# Table of maximum gap near the Fermi level and maximum atomic spin moment for point defects in crystals that contain potassium

The table lists maximum gap near the Fermi level and maximum atomic spin moment for 9 point defects in crystals that contain potassium. All values were calculated at the r2SCAN level with the unnamed code. All structures had been relaxed beforehand using PBEsol.

```
crystal    crystal structure                                                                 defect  max. gap near the Fermi level (eV)  max. spin moment of an atom (μB)
KLuS2                   C2/m  Bi-doped, −1.5% biaxial strain in the (10-10) plane, cell of 36 atoms                               0.928                             0.313
K2ZrSb2S6                P-3                                           Sb vacancy, cell of 32 atoms                               1.579                             0.040
K4Br3Cl                Im-3m                                              O-doped, cell of 32 atoms                               2.396                             0.964
KClO3                 P2_1/m                                           Cl vacancy, cell of 39 atoms                               2.686                             0.299
RbKAlAgF6              F-43m                                            K vacancy, cell of 39 atoms                               4.211                             0.184
K2NaAlF6               Fm-3m                                             Hg-doped, cell of 40 atoms                               4.836                             0.324
K2TiF6                 P-3m1                                            F vacancy, cell of 26 atoms                               5.369                             0.383
RbKAs2F12                P-1                                             Si-doped, cell of 32 atoms                               5.961                             0.157
CsKAs2F12                P-1                                                                 25% Si                               6.025                             0.171
```

- Among the crystals listed, maximum gap near the Fermi level is largest for CsKAs2F12 with 25% Si and smallest for Bi-doped KLuS2, with 6.025 eV and 0.928 eV respectively.
- Maximum gap near the Fermi level and maximum atomic spin moment show no clear relation in this table.
- Crystals that contain fluorine (5 entries) have a mean maximum gap near the Fermi level of 5.280 eV, the others one of 1.897 eV.